## Mean nearest-neighbour distance and surface energy for a set of films with (11-20) faces

Using UPET at the PET-MAD-S 1.6 level, we obtained the mean nearest-neighbour distance and surface energy of 11 films with (11-20) faces, as listed below.

```
crystal            crystal structure    film  mean nearest-neighbour distance (Å)  surface energy (J/m²)
GaAlN2(11-20)                   P3m1   4.8 Å                               1.8357                   2.25
Zn2Hg2SeS3(11-20)               P3m1   4.1 Å                               2.3360                   0.25
Zr2AlC(11-20)               P6_3/mmc   4.9 Å                               2.3386                   2.18
Zn2TeSe(11-20)                   R3m   8.4 Å                               2.4597                   0.34
AlCu(11-20)                  WC type   8.4 Å                               2.4827                   1.34
InAgSeS(11-20)                   R3m   7.7 Å                               2.5053                   0.28
Ru(11-20)                        hcp   8.2 Å                               2.5830                   3.49
AlSb(11-20)                 wurtzite   6.5 Å                               2.6384                   0.61
Cd3Se2S(11-20)                 P-3m1   5.9 Å                               2.7267                   0.75
AlAg(11-20)                     R-3m  10.2 Å                               2.7412                   1.07
AuPd(11-20)                     R-3m   5.7 Å                               2.7494                   1.45
```

In the present data, surface energy and mean nearest-neighbour distance vary largely independently of each other. Among the crystals listed, the largest mean nearest-neighbour distance is found for AuPd(11-20), at 2.7494 Å, while GaAlN2(11-20) has the smallest, at 1.8357 Å.